**Crystals that contain hafnium: calculated transverse speed of sound, longitudinal speed of sound and shear modulus**

For 11 crystals that contain hafnium, the transverse speed of sound, longitudinal speed of sound and shear modulus given below were obtained from PET-MAD-S 1.6+D3(BJ) calculations performed in UPET. Unlike the other quantities, the mean atomic mass is obtained from the formula rather than from the calculations.

| crystal | structure | transverse speed of sound (km/s) | longitudinal speed of sound (km/s) | shear modulus (GPa) | mean atomic mass (u) |
|---|---|---|---|---|---|
| Hf3Ge3N8 | C2 | 2.2 | 4.98 | 39.76 | 62 |
| HfSnS4 | Imma | 2.4 | 4.05 | 28.81 | 71 |
| ZrHf3Sn4S16 | P2/m | 2.4 | 4.14 | 28.38 | 67 |
| ZrHfSn2S8 | C2/m | 2.5 | 4.24 | 27.86 | 64 |
| Hf3Si3N8 | P-6 | 2.7 | 5.61 | 47.15 | 52 |
| Hf3Si3N8 | R-3m | 3.3 | 6.61 | 87.12 | 52 |
| HfO2 | Pa-3 | 3.3 | 6.26 | 109.55 | 70 |
| Hf2TiSi3C6 | Cm | 3.4 | 6.82 | 73.36 | 47 |
| ZrHf3Si4S4 | I4mm | 3.5 | 5.95 | 91.92 | 72 |
| SrHfO3 | cubic perovskite | 3.8 | 6.45 | 108.19 | 63 |
| Zr3HfSi4S4 | I4mm | 3.9 | 6.54 | 87.88 | 58 |

HfO2 has the highest shear modulus in the table (109.55 GPa), and ZrHfSn2S8 the lowest shear modulus (27.86 GPa). In most cases, the transverse speed of sound is higher where the shear modulus is higher. The tendency does not hold for Hf3Ge3N8 relative to ZrHfSn2S8: with 39.76 GPa against 27.86 GPa, Hf3Ge3N8 has the higher shear modulus, but its transverse speed of sound of 2.2 km/s is lower than that of ZrHfSn2S8, 2.5 km/s. A mean shear modulus of 28.35 GPa is found for the 3 crystals that contain tin, against 80.62 GPa for the rest.